The table below lists the volume per atom and Debye temperature of 8 crystals that contain zinc. I calculated all values with WC in SIESTA.

| crystal | volume per atom (Å³) | elastic Debye temperature (K) |
|---|---|---|
| ZnCdSn2Sb4 (I-4) | 33.354 | 192 |
| Mg2ZnCdSe4 (P-42m) | 26.301 | 219 |
| ZnGeAs2 (I-42d) | 22.793 | 319 |
| ZnHgS2 (P6_3mc) | 22.533 | 194 |
| Zn3CdO4 (Amm2) | 13.229 | 302 |
| VZn3 (Cu3Au type) | 13.191 | 451 |
| ZnO (zinc blende) | 11.823 | 379 |
| ZnO (rock salt) | 9.678 | 466 |

If I sort the table by volume per atom, ZnCdSn2Sb4 comes out on top at 33.354 Å³ and ZnO (rock salt) at the bottom at 9.678 Å³. The Debye temperature and the volume per atom largely move against each other: the higher the one, the smaller the other, as a rule. The tendency does not hold for Mg2ZnCdSe4 compared with ZnHgS2. Although the Debye temperature of Mg2ZnCdSe4 is higher (219 K against 194 K), its volume per atom, 26.301 Å³, is larger than the 22.533 Å³ of ZnHgS2. Splitting the table in two, I get a mean volume per atom of 11.577 Å³ for the 3 crystals that contain oxygen and of 23.634 Å³ for the rest. I find ZnCdSn2Sb4 and ZnHgS2 close in Debye temperature (192 K and 194 K) but well apart in volume per atom (33.354 Å³ and 22.533 Å³).